**Shear modulus and minimum optical phonon frequency of crystals that contain palladium**

Each row is one of 18 crystals that contain palladium, with its shear modulus and minimum optical phonon frequency as calculated with MEAM in LAMMPS.

```
crystal  structure  shear modulus (GPa)  min. optical phonon at Γ (cm⁻¹)
FePd3         Pmmn                46.01                               88
FePd          P3m1                46.84                               62
Cu4Pd         I4/m                50.44                              154
Ni2Pd     P6_3/mmc                54.14                               93
V4Pd5       I4/mmm                55.09                              128
Pd4Mo         I4/m                59.25                              123
NiPd        P4/mmm                66.09                              172
Ni3Pd2      I4/mmm                70.32                               94
Ni2Pd        P-3m1                72.11                              106
Ni4Pd         C2/m                76.82                              140
Ni6Pd          R-3                80.03                              171
Ni7Pd         P2/m                83.84                               98
Co3Pd        P-3m1                85.48                               26
Co3Pd2        R-3m                94.40                               92
Co7Pd3        P3m1                94.57                               47
Co4Pd         Cmcm               100.65                              127
Co3Pd2        C2/m               126.70                              185
Co3Pd         C2/m               130.90                              122
```

If we look down the shear modulus column, Co3Pd (C2/m) has the highest shear modulus, 130.90 GPa, while FePd3 has the lowest shear modulus, 46.01 GPa. Sorting these crystals by minimum optical phonon frequency tells us nothing clear about their shear modulus.